Table of films with (001) faces with ionisation energy and mean nearest-neighbour distance

The table lists ionisation energy and mean nearest-neighbour distance for 11 films with (001) faces. We compute all values with PBEsol in VASP 6.6.1.

```
crystal         crystal structure                     film  ionisation energy (eV)  mean nearest-neighbour distance (Å)
ZnSb2O6(001)             P4_2/mnm                    4.7 Å                    7.09                                1.899
MgS(001)                        –  10 Å, Mg at the surface                    5.58                                2.547
Al2O3(001)                   C2/m                   21.9 Å                    6.63                                1.778
MgF2(001)                    Pa-3                    4.9 Å                    8.33                                1.921
SiGeO4(001)                P2_1/c                    9.4 Å                    7.18                                1.732
AgCl(001)                       –  11 Å, Ag at the surface                    5.45                                2.692
GeSnO4(001)                I4_1/a                    5.4 Å                    7.78                                1.837
KCl(001)                rock salt                   12.4 Å                    6.24                                3.107
PtSnS(001)                  P2_13                    9.2 Å                    5.11                                2.400
CaSe(001)               rock salt                   14.7 Å                    4.77                                2.909
Na2CdSnS4(001)              I-42m                   13.1 Å                    6.20                                2.555
```

The table shows the mean nearest-neighbour distance mostly running against the ionisation energy: higher ionisation energy, smaller mean nearest-neighbour distance. Compare KCl(001) with PtSnS(001): the ionisation energy of KCl(001) is higher (6.24 eV against 5.11 eV), and still its mean nearest-neighbour distance is larger, at 3.107 Å against 2.400 Å. For the 4 entries that contain oxygen, the mean ionisation energy comes to 7.17 eV. The other entries give 5.95 eV.